## Bulk modulus, formation energy and shear modulus of crystals of space group Cmmm

Below are calculated values of the bulk modulus, formation energy and shear modulus for 10 crystals of space group Cmmm, obtained with PET-OMat-S in UPET.

| crystal | bulk modulus (GPa) | formation energy (eV/atom) | shear modulus (GPa) |
|---|---|---|---|
| Hf2Ag | 98.66 | 0.1021 | 28.4 |
| Hf4Tl2Sn | 102.05 | 0.0977 | 57.6 |
| TiNi2PdSi8 | 124.81 | -0.2590 | 52.3 |
| TaNbGa6 | 124.92 | -0.2280 | 78.3 |
| FeNiPdPt | 156.62 | -0.0741 | 63.6 |
| Al2GaNi2Pt | 162.00 | -0.6003 | 44.1 |
| MnPt7 | 192.02 | -0.1870 | 58.6 |
| MnFe3Co2 | 192.63 | 0.0132 | 90.0 |
| YAl3N4 | 202.34 | -1.1669 | 134.3 |
| Ti2Ta2CN | 221.36 | -0.8394 | 111.7 |

As a rule, though not in every case, the crystals with a higher formation energy are those with a lower bulk modulus. MnFe3Co2 and TiNi2PdSi8 go against this tendency: with a formation energy of 0.0132 eV/atom, MnFe3Co2 exceeds TiNi2PdSi8 (-0.2590 eV/atom) in this respect, yet its bulk modulus, 192.63 GPa, is higher than that of TiNi2PdSi8, 124.81 GPa. The highest formation energy in the table belongs to Hf2Ag, at 0.1021 eV/atom, while YAl3N4 has the lowest, at -1.1669 eV/atom. These calculations do not establish that all the crystals can be made, and some of them exist only on paper.